The density and lattice parameter a of crystals of space group I-4 from calculation

For 13 crystals of space group I-4, the density and lattice parameter a listed in the table are results of calculations carried out with Quantum ESPRESSO at the vdW-DF3-opt1 level. Unlike the other entries, the mean atomic mass is taken from the formula rather than from the calculations.

| crystal | density (g/cm³) | a (Å) | mean atomic mass (u) |
|---|---|---|---|
| Be2SiSnP4 | 3.3 | 5.252 | 36 |
| LiAgB2S4 | 3.6 | 5.386 | 33 |
| Cu2ZnSnS4 | 4.6 | 5.397 | 55 |
| ZnInCdCuS4 | 4.7 | 5.565 | 61 |
| Ga4SiGeSe2 | 4.8 | 5.693 | 67 |
| LiCdAgSiSe4 | 4.9 | 5.763 | 71 |
| LiAgB2O4 | 4.9 | 4.490 | 25 |
| InCdAgSiSe4 | 5.0 | 6.102 | 85 |
| LiAgB2Se4 | 5.2 | 5.663 | 57 |
| Cu2ZnSnSe4 | 5.7 | 5.683 | 78 |
| LiAgB2Te4 | 5.8 | 6.060 | 81 |
| CdAgAuSiSe4 | 6.3 | 5.847 | 95 |
| Ag2AsPN4 | 6.6 | 4.921 | 47 |

In most of these crystals a larger lattice parameter a is matched by a higher mean atomic mass, although this holds as a tendency rather than a rule. One departure from the trend concerns LiAgB2S4 and Ag2AsPN4. Although the lattice parameter a of LiAgB2S4 is larger, at 5.386 Å compared with 4.921 Å, its mean atomic mass is lower, 33 u against 47 u.